**Table of mean nearest-neighbour distance and density of states near the Fermi level for crystals of the Cu3Au type**

This table holds 8 crystals of the Cu3Au type. Each row gives the mean nearest-neighbour distance and density of states near the Fermi level, calculated with vdW-DF-cx in VASP.

```json
[
  {"crystal": "Ti3Cu", "mean nearest-neighbour distance (Å)": 2.78, "DOS within 0.2 eV of the Fermi level (states/eV per atom)": 1.67},
  {"crystal": "Ti3Au", "mean nearest-neighbour distance (Å)": 2.84, "DOS within 0.2 eV of the Fermi level (states/eV per atom)": 1.60},
  {"crystal": "Ti3Sn", "mean nearest-neighbour distance (Å)": 2.91, "DOS within 0.2 eV of the Fermi level (states/eV per atom)": 1.47},
  {"crystal": "ZrAl3", "mean nearest-neighbour distance (Å)": 2.89, "DOS within 0.2 eV of the Fermi level (states/eV per atom)": 0.45},
  {"crystal": "ZrHg3", "mean nearest-neighbour distance (Å)": 3.10, "DOS within 0.2 eV of the Fermi level (states/eV per atom)": 0.86},
  {"crystal": "Pt3Rh", "mean nearest-neighbour distance (Å)": 2.75, "DOS within 0.2 eV of the Fermi level (states/eV per atom)": 1.79},
  {"crystal": "ZrIr3", "mean nearest-neighbour distance (Å)": 2.79, "DOS within 0.2 eV of the Fermi level (states/eV per atom)": 0.68},
  {"crystal": "LaIn3", "mean nearest-neighbour distance (Å)": 3.34, "DOS within 0.2 eV of the Fermi level (states/eV per atom)": 0.52}
]
```

Crystals with a higher density of states near the Fermi level mostly have a smaller mean nearest-neighbour distance. An exception is Ti3Sn against ZrIr3: Ti3Sn has the higher density of states near the Fermi level of the two (1.47 states/eV per atom against 0.68 states/eV per atom), yet its mean nearest-neighbour distance of 2.91 Å is larger than that of ZrIr3 (2.79 Å).